This table lists the ionisation energy, band gap and electron affinity of 10 films with (11-20) faces. All values were calculated with HSEsol in VASP 6.6.1. The crystal structures were relaxed beforehand, with PBEsol.

```json
[
  {"crystal": "ZnHgS2(11-20)", "crystal structure": "P3m1", "film": "7.9 Å", "ionisation energy (eV)": 6.588, "band gap (eV)": 2.5, "electron affinity (eV)": 4.11},
  {"crystal": "Zn2TeSe(11-20)", "crystal structure": "P3m1", "film": "8.3 Å", "ionisation energy (eV)": 6.104, "band gap (eV)": 2.8, "electron affinity (eV)": 3.27},
  {"crystal": "Al5As2P3(11-20)", "crystal structure": "R3m", "film": "7.9 Å", "ionisation energy (eV)": 6.078, "band gap (eV)": 1.9, "electron affinity (eV)": 4.20},
  {"crystal": "MgZnNF(11-20)", "crystal structure": "P-6m2", "film": "3.5 Å", "ionisation energy (eV)": 6.020, "band gap (eV)": 3.5, "electron affinity (eV)": 2.53},
  {"crystal": "Cd2HgTe2Se(11-20)", "crystal structure": "P3m1", "film": "4.5 Å", "ionisation energy (eV)": 5.855, "band gap (eV)": 2.4, "electron affinity (eV)": 3.43},
  {"crystal": "Ga3SbAs2(11-20)", "crystal structure": "P3m1", "film": "4.1 Å", "ionisation energy (eV)": 5.550, "band gap (eV)": 1.9, "electron affinity (eV)": 3.61},
  {"crystal": "ScInN2(11-20)", "crystal structure": "P3m1", "film": "7.1 Å", "ionisation energy (eV)": 5.330, "band gap (eV)": 2.3, "electron affinity (eV)": 3.00},
  {"crystal": "Ga4InSbAs4(11-20)", "crystal structure": "R3m", "film": "6.2 Å", "ionisation energy (eV)": 5.311, "band gap (eV)": 0.7, "electron affinity (eV)": 4.61},
  {"crystal": "SnPbTeSe(11-20)", "crystal structure": "R3m", "film": "8.8 Å", "ionisation energy (eV)": 4.904, "band gap (eV)": 1.1, "electron affinity (eV)": 3.76},
  {"crystal": "SnPbSeS(11-20)", "crystal structure": "R3m", "film": "8.4 Å", "ionisation energy (eV)": 4.814, "band gap (eV)": 1.4, "electron affinity (eV)": 3.42}
]
```

Which crystal has the highest ionisation energy? It is ZnHgS2(11-20), at 6.588 eV. The lowest belongs to SnPbSeS(11-20), at 4.814 eV. Now compare ionisation energy and band gap. Crystals with a higher ionisation energy mostly have a larger band gap as well. This is a tendency, not a strict rule.

Not every pair follows the trend. For ZnHgS2(11-20) the ionisation energy is 6.588 eV and the band gap is 2.5 eV. For MgZnNF(11-20) they are 6.020 eV and 3.5 eV. So ZnHgS2(11-20) has the higher ionisation energy, but its band gap is smaller. Look at the 3 crystals that contain zinc. On average their ionisation energy is 6.237 eV. For all the others it is 5.406 eV. Compare ScInN2(11-20) and Ga4InSbAs4(11-20). Their ionisation energy is nearly the same: 5.330 eV and 5.311 eV. Their band gap is clearly not: 2.3 eV and 0.7 eV.